The transverse speed of sound and formation energy of crystals of space group P3m1

For 8 crystals of space group P3m1, the transverse speed of sound and formation energy were calculated with r2SCAN in the unnamed code, and the results are collected in the following table.

```
crystal	transverse speed of sound (km/s)	formation energy (eV/atom)
GaAlSb2	2.61	-0.2393
ZnCdHgSe3	1.66	-0.5920
Al2GaAs2P	3.55	-0.6056
Hf3Al2WC2	3.37	-0.6117
MgCd5Se3S3	1.86	-0.9111
ZrCdN2	2.95	-0.9262
Hf2TiC2N	4.29	-1.3904
Ti2NbCN2	5.57	-1.4698
```

The formation energy tends to be lower where the transverse speed of sound is higher. An exception is provided by Al2GaAs2P and MgCd5Se3S3. The transverse speed of sound is higher for Al2GaAs2P, at 3.55 km/s compared with 1.86 km/s, yet the formation energy of Al2GaAs2P is higher, at -0.6056 eV/atom compared with -0.9111 eV/atom.